# Table of band gaps for crystals that contain lanthanum

Calculated band gaps of 13 crystals that contain lanthanum (revTPSS, VASP). Before these calculations, each structure was relaxed with PBE. Unlike the other columns, the mean atomic mass is taken from the formula.

<table>
<tr><th>crystal</th><th>structure</th><th>band gap (eV)</th><th>mean atomic mass (u)</th></tr>
<tr><td>LaBi</td><td>rock salt</td><td>0.000</td><td>173.9</td></tr>
<tr><td>LaTlO3</td><td>cubic perovskite</td><td>0.000</td><td>78.3</td></tr>
<tr><td>La4Sb3</td><td>I-43d</td><td>0.000</td><td>131.6</td></tr>
<tr><td>LaS</td><td>rock salt</td><td>0.000</td><td>85.5</td></tr>
<tr><td>LaAl2B</td><td>P6_222</td><td>0.000</td><td>50.9</td></tr>
<tr><td>RbLaMgMoO6</td><td>F-43m</td><td>2.003</td><td>44.1</td></tr>
<tr><td>La2ScTaO7</td><td>Cmmm</td><td>2.871</td><td>56.0</td></tr>
<tr><td>La3NbO7</td><td>Cmcm</td><td>2.938</td><td>56.5</td></tr>
<tr><td>LaSc2AlO6</td><td>P3m1</td><td>3.076</td><td>35.2</td></tr>
<tr><td>LaYAl2O6</td><td>P-3m1</td><td>3.375</td><td>37.8</td></tr>
<tr><td>LaYSc2O6</td><td>P3m1</td><td>3.664</td><td>41.4</td></tr>
<tr><td>LaLuO3</td><td>R-3c</td><td>4.415</td><td>72.4</td></tr>
<tr><td>LaYAl2O6</td><td>R32</td><td>4.663</td><td>37.8</td></tr>
</table>

On the whole, the band gap is smaller where the mean atomic mass is higher. The trend does not hold for LaLuO3 and RbLaMgMoO6. LaLuO3 has the higher mean atomic mass, 72.4 u against 44.1 u, but its band gap is larger, 4.415 eV against 2.003 eV. For the 9 crystals that contain oxygen, the band gap averages 3.001 eV. The remaining crystals average 0.000 eV.